Point defects in crystals that contain indium: distance to the site's neighbours and change in volume per atom

GPAW calculations with r2SCAN+D3(BJ) give the distance to the site's neighbours and change in volume per atom listed here for 9 point defects in crystals that contain indium.

```
crystal     crystal structure                                            defect  mean distance to neighbours (Å)  change in volume (%)
InSiTe3                 P-31m                        Sn-doped, cell of 30 atoms                           3.0632                  0.19
CaIn2                P6_3/mmc  25% Ga, −2.4% biaxial strain in the (0001) plane                           2.9588                 -2.46
GaIn3Se3S                P3m1  16.7% Sn, −2% biaxial strain in the (0001) plane                           2.8053                 -0.53
In6Te3Se2S               P3m1                                          16.7% Cd                           2.7575                 -1.16
In2SbAs                 P-4m2                                            25% Sn                           2.6836                  2.53
AlIn2AsP2                P3m1                         S-doped, cell of 24 atoms                           2.5619                  0.60
AlInAs2                 P-4m2                                            25% Si                           2.5268                 -0.11
Al2InAs3                 C222                        Ge-doped, cell of 24 atoms                           2.5021                  0.41
Ga3InTe4                 P3m1                                             25% P                           2.3919                 -8.33
```

Between the distance to the site's neighbours and the change in volume per atom of these crystals no clear connection appears. Of all crystals here, In2SbAs with 25% Sn has the largest change in volume per atom and Ga3InTe4 with 25% P the smallest. Averaged over the 4 crystals that contain arsenic, the change in volume per atom is 0.86 %. The remaining crystals average -2.46 %.